**Computed density of states near the Fermi level and maximum atomic spin moment for point defects in crystals that contain manganese**

For 13 point defects in crystals that contain manganese, we calculated the density of states near the Fermi level and maximum atomic spin moment with PBE, using Quantum ESPRESSO 7.5, and the results are collected in the table below.

```
crystal    crystal structure                                                defect  DOS within 0.4 eV of the Fermi level (states/eV per atom)  max. spin moment of an atom (μB)
MnB2                  P6/mmm                            Co-doped, cell of 24 atoms                                                      0.432                              1.86
Mn2ZnSe4            I4_1/amd                            Cu-doped, cell of 28 atoms                                                      0.444                              3.68
MnS2                    Pa-3                                                25% Fe                                                      0.474                              1.12
MnBe4Ru               P6_3mc                   Ru-on-Mn antisite, cell of 36 atoms                                                      0.479                              2.53
MnPdAs                 P-62m  As vacancy (next to 3 Mn and 6 Pd), cell of 26 atoms                                                      0.502                              3.90
MnPd               CsCl type                            Pt-doped, cell of 32 atoms                                                      0.550                              3.92
CsMn2P2               I4/mmm                            Se-doped, cell of 25 atoms                                                      0.694                              1.83
Mn2Ni3Pd3              P-4m2                            Ti-doped, cell of 32 atoms                                                      0.865                              3.76
Mn3P2                   C2/m           Mn vacancy (11-fold site), cell of 29 atoms                                                      0.866                              2.44
Mn2FeIr              Heusler                   Ir-on-Fe antisite, cell of 32 atoms                                                      0.948                              2.73
V2MnFe                P4/mmm                   Fe-on-Mn antisite, cell of 32 atoms                                                      0.967                              1.09
MnIr                  P4/mmm                            Ti-doped, cell of 32 atoms                                                      1.044                              2.73
Mn                       fcc                          Mn vacancy, cell of 26 atoms                                                      1.549                              0.50
```

The data give no clear sign that the maximum atomic spin moment depends on the density of states near the Fermi level in this set.